I calculated the electron affinity and band gap of 13 films that contain oxygen with PBEsol, using GPAW 26.7.0, and collected the results in the following table.

| crystal | crystal structure | film | electron affinity (eV) | band gap (eV) |
|---|---|---|---|---|
| HfO2(100) | – | 8 Å, O at the surface | 3.2 | 4.0 |
| ZrO2(101) | – | 15 Å, O at the surface | 3.2 | 3.6 |
| SiGeO4(100) | Cmmm | 6.1 Å | 4.9 | 3.3 |
| MgSiO3(100) | C2/m | 10.3 Å | 3.3 | 3.2 |
| MgO(10-10) | wurtzite | 11.4 Å | 2.6 | 2.9 |
| NaSc2AgO4(010) | C2/m | 6.4 Å | 2.0 | 2.8 |
| TiO2(100) | C2/m | 11.7 Å | 4.9 | 2.7 |
| SnPbOF2(100) | Pmmn | 15.9 Å | 3.6 | 2.3 |
| ZrTiO4(001) | P2/c | 12.7 Å | 3.9 | 2.2 |
| CdO(110) | zinc blende | 9.0 Å | 5.3 | 0.5 |
| Ta3In3Se4O8(001) | – | 8 Å, Se at the surface | 5.5 | 0.3 |
| InCuO2(11-20) | P6_3/mmc | 8.3 Å | 4.3 | 0.3 |
| VSnO4(100) | Cmmm | 13.0 Å | 6.3 | 0.2 |

Crystals with a larger electron affinity tended to have a smaller band gap. This did not hold for SiGeO4(100) and SnPbOF2(100). The electron affinity of SiGeO4(100) was larger, 4.9 eV against 3.6 eV, yet its band gap was larger, 3.3 eV against 2.3 eV. The largest electron affinity in the table was found for VSnO4(100), at 6.3 eV, while the smallest electron affinity was that of NaSc2AgO4(010), at 2.0 eV.